Listed here are 12 crystals that contain nickel together with their transverse speed of sound and elastic constant C12. The values were computed with MACE-MPA-0 in MACE 0.3.16.

```
crystal        structure  transverse speed of sound (km/s)  C12 (GPa)
NiPtSi             P-62m                               1.9      207.2
Ni6Ru2Si3Ge         P3m1                               1.9      237.6
FeNiAu2           P4/mmm                               1.9      119.8
Ni3PbC             Pm-3m                               2.0      115.1
Fe9NiPd2          P4/mmm                               2.6       74.6
Al3NiCu2           P-3m1                               2.7      109.6
FeCo2Ni             P3m1                               2.8      144.5
NbNi3         Cu3Au type                               2.9      151.8
TiNi4PbO8          F-43m                               2.9      106.6
Co2Ni2IrSi10         R3m                               3.0      138.8
TiAlNiCu           F-43m                               3.1      131.4
ZrNiO3               R-3                               3.5      136.4
```

The transverse speed of sound does not follow the elastic constant C12 in any evident way here. Among these crystals the elastic constant C12 is highest for Ni6Ru2Si3Ge (237.6 GPa) and lowest for Fe9NiPd2 (74.6 GPa). Averaged over the 3 crystals that contain silicon, the elastic constant C12 is 194.5 GPa, against 121.1 GPa for the remaining crystals.